Below are the mean nearest-neighbour distance, density and band gap of 14 crystals of two elements. They come from r2SCANh calculations in VASP 6.6.1. The mean atomic mass comes from the chemical formula, not from the calculations.

```
crystal             mean atomic mass (u)  mean nearest-neighbour distance (Å)  density (g/cm³)  band gap (eV)
AlN (wurtzite)                     20.49                                 1.88              3.3           5.71
BP (zinc blende)                   20.89                                 1.96              3.0           1.96
ZnS (P6_3mc)                       48.72                                 2.33              4.1           3.42
CeO2 (fluorite)                    57.37                                 2.34              7.2           3.09
AlP (zinc blende)                  28.98                                 2.37              2.4           2.40
La2O3 (P-3m1)                      65.16                                 2.43              6.6           5.09
BeTe (zinc blende)                 68.31                                 2.45              5.0           2.83
GaAs (zinc blende)                 72.32                                 2.45              5.3           1.56
InP (zinc blende)                  72.90                                 2.55              4.7           1.59
InAs (zinc blende)                 94.87                                 2.63              5.6           0.61
ZnTe (P6_422)                      96.49                                 2.69              6.2           1.55
SrO (CsCl type)                    51.81                                 2.69              5.8           4.08
HgTe (zinc blende)                164.09                                 2.84              7.7           0.20
CaSe (rock salt)                   59.52                                 2.97              3.8           3.11
```

The band gap is largest for AlN, at 5.71 eV, and smallest for HgTe, at 0.20 eV. In most cases, a larger band gap goes with a lower mean atomic mass. La2O3 and BP go against this trend. The band gap of La2O3 is larger (5.09 eV against 1.96 eV). Yet its mean atomic mass is higher: 65.16 u against 20.89 u. The 3 crystals that contain oxygen have a mean band gap of 4.09 eV. The others have a mean of 2.27 eV.